Calculations with r2SCAN+D3(BJ) in VASP 6.6.1 gave the maximum gap near the Fermi level and maximum atomic spin moment shown here. The set covers 10 point defects in crystals that contain tin.

| crystal | crystal structure | defect | max. gap near the Fermi level (eV) | max. spin moment of an atom (μB) |
|---|---|---|---|---|
| MgSnO2 | Cm | F-doped, cell of 32 atoms | 1.079 | 0.03 |
| PtSnSe2S2 | P2/m | Nb-doped, cell of 24 atoms | 0.315 | 0.65 |
| ZnSn3O4 | I4mm | Ga-doped, cell of 32 atoms | 0.591 | 0.29 |
| Pt2Sn3S10 | C2/m | As-doped, cell of 45 atoms | 0.875 | 0.25 |
| SnF4 | I4/mmm | In-doped, cell of 25 atoms | 4.126 | 0.27 |
| SnS2 | P6_3mc | Cu-doped, cell of 24 atoms | 0.574 | 0.25 |
| Sn2SeS3 | Cm | 5.56% As | 0.586 | 0.26 |
| Sn3Se4S2 | P-3m1 | As-doped, cell of 36 atoms | 0.212 | 0.26 |
| Sn4SeS7 | Cm | 7.14% As | 0.586 | 0.27 |
| Hf2SnS6 | P-3m1 | Sn-on-S antisite (site 3 of 3), cell of 36 atoms | 0.708 | 0.54 |

No clear trend links the maximum atomic spin moment to the maximum gap near the Fermi level here. Mean maximum atomic spin moment: 0.35 μB for the 7 crystals that contain sulfur, 0.20 μB for the others. The maximum atomic spin moment spans from 0.03 μB for F-doped MgSnO2 to 0.65 μB for Nb-doped PtSnSe2S2.